Calculations with PET-OMAD-S in UPET 0.3.1 yielded the density, bulk modulus and minimum optical phonon frequency of 17 crystals of space group Pmm2 that contain silicon, which are listed below.

<table>
<tr><th>crystal</th><th>density (g/cm³)</th><th>bulk modulus (GPa)</th><th>min. optical phonon at Γ (cm⁻¹)</th></tr>
<tr><td>TiWSiGe</td><td>9.30</td><td>172</td><td>102.92</td></tr>
<tr><td>Ta2SiGe</td><td>11.96</td><td>177</td><td>125.30</td></tr>
<tr><td>TaNbSiGe</td><td>9.64</td><td>167</td><td>76.26</td></tr>
<tr><td>Ti3MoSi2Ge2</td><td>6.12</td><td>144</td><td>104.62</td></tr>
<tr><td>Ti2WMoSi4</td><td>7.08</td><td>177</td><td>123.99</td></tr>
<tr><td>HfNb3Si4</td><td>7.33</td><td>156</td><td>59.96</td></tr>
<tr><td>Si7Ge5</td><td>3.69</td><td>79</td><td>64.83</td></tr>
<tr><td>Si3SnPbC3</td><td>6.19</td><td>122</td><td>74.95</td></tr>
<tr><td>HfW3Si4</td><td>11.42</td><td>175</td><td>52.36</td></tr>
<tr><td>Ti3WSi2Ge2</td><td>7.34</td><td>148</td><td>102.29</td></tr>
<tr><td>ZrNbSiGe</td><td>6.88</td><td>131</td><td>55.66</td></tr>
<tr><td>Si5Ge6Pb</td><td>4.79</td><td>68</td><td>34.82</td></tr>
<tr><td>HfTi3Si8</td><td>5.25</td><td>133</td><td>98.35</td></tr>
<tr><td>Ti3WSi4</td><td>6.31</td><td>158</td><td>126.23</td></tr>
<tr><td>VW3Si4</td><td>10.44</td><td>204</td><td>86.12</td></tr>
<tr><td>NbWSiGe</td><td>9.96</td><td>175</td><td>84.17</td></tr>
<tr><td>Si11Ge</td><td>2.61</td><td>86</td><td>84.84</td></tr>
</table>

The density is highest for Ta2SiGe (11.96 g/cm³) and lowest for Si11Ge (2.61 g/cm³). The data suggest that the density is generally higher in crystals whose bulk modulus is higher. One departure from the trend involves Ti2WMoSi4 and TaNbSiGe: Ti2WMoSi4 has the higher bulk modulus of the two (177 GPa versus 167 GPa) but the lower density (7.08 g/cm³ versus 9.64 g/cm³). A similar bulk modulus does not imply a similar density, as Ti2WMoSi4 (177 GPa, 7.08 g/cm³) and HfW3Si4 (175 GPa, 11.42 g/cm³) show.